**Calculated formation energy and band gap for crystals that contain sulfur**

For 10 crystals that contain sulfur, we calculated the formation energy and band gap with PBE in ABINIT 10.8.3, and the results are collected below. The column for mean atomic mass is derived from the formula alone and is not a calculated result. It should be kept in mind that this sort of calculation does not establish whether the crystals can be made, and some are purely hypothetical.

| crystal | structure | formation energy (eV/atom) | mean atomic mass (u) | band gap (eV) |
|---|---|---|---|---|
| Li4SnS3O | Cmc2_1 | -1.21 | 28.74 | 1.73 |
| Zn3Se2S | P3m1 | -0.74 | 64.36 | 1.24 |
| RbAgS | I4/mmm | -0.71 | 75.13 | 1.71 |
| AlGaIn2S6 | P-6m2 | -0.60 | 51.87 | 0.17 |
| NaAsSeS | R3m | -0.52 | 52.24 | 0.93 |
| CaOsS3 | cubic perovskite | -0.36 | 65.30 | 0.00 |
| V2S5 | I4/mmm | -0.35 | 37.45 | 0.00 |
| CdHg4S5 | I-4m2 | -0.24 | 107.51 | 0.00 |
| GeSb2S4 | I-4m2 | -0.15 | 63.48 | 0.00 |
| In2Pt10CS | Pmmm | 0.02 | 158.89 | 0.00 |

There is a general tendency here: where the formation energy is higher, the band gap is usually smaller. This does not hold for RbAgS and Zn3Se2S. The formation energy of RbAgS is higher (-0.71 eV/atom against -0.74 eV/atom), but its band gap of 1.71 eV is larger than the 1.24 eV of Zn3Se2S.